Using SevenNet with SevenNet-l3i5+D3(BJ), we computed the maximum zone-centre phonon frequency without LO shift and volume per atom of 8 crystals that contain sodium, and the table reports the results.

```
crystal    structure  max. phonon at Γ, no LO shift (cm⁻¹)  volume per atom (Å³)
RbNaHI          P4mm                                   669                  33.2
Na3SbTe4       I-43m                                   168                  29.4
NaInBr4         P3m1                                   184                  27.9
NaAlS2      I4_1/amd                                   489                  17.6
NaSn2BiO6     P4/mmm                                   765                  13.3
CsNaTa2O6     P4/mmm                                   827                  13.2
NaScSn2O6     P4/mmm                                   823                  12.8
NaZnBO3         C2/c                                  1215                  10.2
```

As a rule, though not without exceptions, the crystals with the larger volumes per atom show the lower maximum zone-centre phonon frequencies without LO shift. An example that departs from the trend is RbNaHI. Its volume per atom of 33.2 Å³ lies above the 27.9 Å³ of NaInBr4, yet its maximum zone-centre phonon frequency without LO shift is higher: 669 cm⁻¹ against 184 cm⁻¹. Of all entries, NaZnBO3 shows the highest maximum zone-centre phonon frequency without LO shift and Na3SbTe4 the lowest, at 1215 cm⁻¹ and 168 cm⁻¹ respectively.